For 6 crystals that contain magnesium, we calculated the formation energy, mean nearest-neighbour distance and density with PET-OMAD-S, using UPET 0.3.1, and the results are collected in the table below. The mean atomic mass listed here is fixed by the formula and is therefore not an outcome of the calculations.

| crystal | structure | formation energy (eV/atom) | mean nearest-neighbour distance (Å) | mean atomic mass (u) | density (g/cm³) |
|---|---|---|---|---|---|
| MgGaAgPt | F-43m | -0.36 | 2.74 | 99 | 10.4 |
| MgAu2SnS4 | I-4 | -0.41 | 2.46 | 83 | 6.0 |
| Mg4Te3Se | P-43m | -0.91 | 2.67 | 70 | 3.7 |
| Mg2Sn | antifluorite | -0.22 | 2.92 | 56 | 3.6 |
| LaMg4Si3 | P4/mmm | -0.31 | 2.69 | 40 | 3.2 |
| CaMgC4 | Cm | 0.30 | 1.62 | 19 | 2.3 |

There is a broad tendency for the density to be lower in crystals whose formation energy is higher. The trend does not hold for MgGaAgPt and Mg4Te3Se. Although the formation energy of MgGaAgPt, -0.36 eV/atom, is higher than that of Mg4Te3Se, -0.91 eV/atom, its density is higher, at 10.4 g/cm³ against 3.7 g/cm³.